**Computed densities of states near the Fermi level of crystals of three elements**

The densities of states near the Fermi level shown here for 10 crystals of three elements come from SCAN calculations run in VASP. Before these calculations, all structures were relaxed with r2SCAN. No calculation is involved in the mean atomic mass, which is taken from the formula.

```
crystal          structure  DOS within 0.2 eV of the Fermi level (states/eV per atom)  mean atomic mass (u)
Pt4SiGe              P-6m2                                                      0.381                 146.8
LuOs2Si2            I4/mmm                                                      0.598                 122.3
LuCuSn              P6_3mc                                                      0.137                 119.1
TiNb2Mo5                Cm                                                      0.653                  89.2
ZrGaNi               P-62m                                                      0.339                  73.2
Cs4Si3S3              Fmm2                                                      0.258                  71.2
Nb2PC             P6_3/mmc                                                      0.308                  57.2
Zr4TiN5               Immm                                                      0.349                  48.3
VMoSi4                C2/m                                                      0.343                  43.2
TiVO3     cubic perovskite                                                      0.641                  29.4
```

No clear relation between mean atomic mass and density of states near the Fermi level can be seen in this table.